A table of point defects in crystals that contain arsenic with their defect formation energy, maximum shift of a host atom and outward shift of the neighbours

For this exercise, the defect formation energy, maximum shift of a host atom and outward shift of the neighbours of 8 point defects in crystals that contain arsenic were calculated with r2SCAN, using the unnamed plane-wave code, and collected in the table below.

| crystal | crystal structure | defect | defect formation energy (eV) | max. shift of a host atom (Å) | mean outward shift of neighbours (Å) |
|---|---|---|---|---|---|
| AlGaIn4As6 | Cm | As vacancy (site 3 of 4), cell of 35 atoms | 2.817 | 0.7 | −0.21 |
| Sr2Au2AsP | P-6m2 | Au vacancy (next to 3 P), cell of 23 atoms | 0.863 | 0.1 | 0.02 |
| AlAs | wurtzite | Al vacancy, cell of 71 atoms | 4.497 | 0.1 | −0.05 |
| BaZnAsF | P4/nmm | Zn vacancy, cell of 31 atoms | 1.929 | 0.1 | −0.01 |
| AgBiAsI | R3m | I-on-Bi antisite, cell of 28 atoms | 0.653 | 0.9 | 0.32 |
| La2Al2GaAs | Imm2 | La-on-Ga antisite, cell of 30 atoms | 3.680 | 0.4 | 0.02 |
| Ga2AsP | P-4m2 | P vacancy, cell of 31 atoms | 4.027 | 0.2 | −0.16 |
| InBiSbAs | R3m | Bi-on-As antisite, cell of 28 atoms | −0.132 | 0.2 | 0.19 |

The highest defect formation energy in the table belonged to the Al vacancy in AlAs, at 4.497 eV, while the Bi-on-As antisite in InBiSbAs had the lowest defect formation energy, at −0.132 eV. On the whole, the defect formation energy was lower where the outward shift of the neighbours was larger. Comparing the Al vacancy in AlAs with the As vacancy in AlGaIn4As6 gave a counterexample. The outward shift of the neighbours of the Al vacancy in AlAs, −0.05 Å, was larger than that of the As vacancy in AlGaIn4As6, −0.21 Å, whereas its defect formation energy, 4.497 eV, was higher than the 2.817 eV found for the As vacancy in AlGaIn4As6. Taking only the 3 crystals that contain aluminium, we obtained a mean defect formation energy of 3.665 eV, compared with 1.468 eV for all others. The defect energies were computed for neutral defects, with atoms exchanged with the pure elements.